# Density of states near the Fermi level and Fermi velocity across a set of crystals of the NiAs type

Here we look at 6 crystals of the NiAs type. For each one, the table gives the density of states near the Fermi level and Fermi velocity, calculated with WC using Quantum ESPRESSO 7.5. The crystal structures used here were relaxed beforehand with a different method, PBE.

| crystal | DOS within 0.2 eV of the Fermi level (states/eV per atom) | mean Fermi velocity (×10⁵ m/s) |
|---|---|---|
| PtBi | 0.48 | 8.7 |
| PdBi | 0.49 | 8.2 |
| PtSb | 0.48 | 7.5 |
| RhBi | 0.66 | 5.9 |
| NiBi | 0.66 | 5.9 |
| CrP | 0.63 | 3.5 |

There is a tendency in the table: where the density of states near the Fermi level is higher, the Fermi velocity is usually lower. It is a tendency, not a strict law, so some crystals may not follow it. We can see an exception when we compare RhBi with CrP. RhBi has the higher density of states near the Fermi level (0.66 states/eV per atom against 0.63 states/eV per atom), and yet its Fermi velocity of 5.9 ×10⁵ m/s is higher than the 3.5 ×10⁵ m/s of CrP. A simple series shows a clear trend. In NiBi 0.66 states/eV per atom, PdBi 0.49 states/eV per atom, PtBi 0.48 states/eV per atom, one element is replaced by the next one down its group, and each replacement lowers the density of states near the Fermi level.